## Crystals of space group P-4m2: volume per atom, longitudinal speed of sound and shear modulus

This table holds calculated volume per atom, longitudinal speed of sound and shear modulus for 11 crystals of space group P-4m2. The method is PET-OMAD-S, and the program is UPET 0.3.1.

| crystal | volume per atom (Å³) | longitudinal speed of sound (km/s) | shear modulus (GPa) |
|---|---|---|---|
| In3CuSb2Te2 | 32.13 | 3.5 | 19.3 |
| LiIn3As2Se2 | 27.05 | 3.6 | 18.3 |
| Cd3HgS4 | 24.88 | 3.8 | 16.1 |
| ZnCdSe2 | 25.13 | 3.9 | 21.2 |
| LuYPt2Sb2 | 22.85 | 4.0 | 52.9 |
| AlIn3As4 | 26.81 | 4.1 | 25.9 |
| YScNi2Bi2 | 20.69 | 4.2 | 54.2 |
| NaLi2AgS2 | 18.12 | 4.4 | 13.5 |
| LuYNi2Sb2 | 20.22 | 4.5 | 55.3 |
| Zn2SeO | 16.39 | 4.8 | 29.2 |
| Al4AsP3 | 21.04 | 7.0 | 40.8 |

The longitudinal speed of sound ranges from 3.5 km/s for In3CuSb2Te2 up to 7.0 km/s for Al4AsP3. Crystals with a larger volume per atom mostly have a lower longitudinal speed of sound. Compare Al4AsP3 and NaLi2AgS2. The volume per atom of Al4AsP3 is larger, 21.04 Å³ against 18.12 Å³, but its longitudinal speed of sound is higher: 7.0 km/s against 4.4 km/s.